## Distance to the site's neighbours, change in volume per atom and maximum gap near the Fermi level of point defects in crystals that contain oxygen

For 8 point defects in crystals that contain oxygen, the distance to the site's neighbours, change in volume per atom and maximum gap near the Fermi level were calculated with rSCAN using VASP 6.6.1, and the results are collected in the table below.

| crystal | crystal structure | defect | mean distance to neighbours (Å) | change in volume (%) | max. gap near the Fermi level (eV) |
|---|---|---|---|---|---|
| Mg3GaInO6 | R3m | P-doped, cell of 33 atoms | 2.41 | 4.6 | 1.184 |
| Sr2CaO3 | P-3m1 | 16.7% N, −2.4% biaxial strain in the (0001) plane | 2.59 | 1.9 | 1.580 |
| LiVO3 | R-3 | 25% Pb | 2.47 | 14.1 | 1.621 |
| TiO2 | rutile | 12.5% In, +1.2% biaxial strain in the (001) plane | 2.13 | 2.0 | 2.301 |
| SiO2 | rutile | 25% Se | 1.97 | 12.0 | 2.330 |
| ZrO2 | I4_1/amd | 25% F | 2.19 | −0.5 | 3.225 |
| MgO | rock salt | 12.5% Bi | 2.36 | 15.7 | 3.248 |
| HfGeO4 | P6_3mc | Bi-doped, cell of 36 atoms | 2.08 | 3.6 | 3.384 |

The largest change in volume per atom in the table belongs to MgO with 12.5% Bi (15.7 %). The smallest change in volume per atom belongs to ZrO2 with 25% F (−0.5 %). In this table the change in volume per atom and the maximum gap near the Fermi level vary without any obvious connection to one another.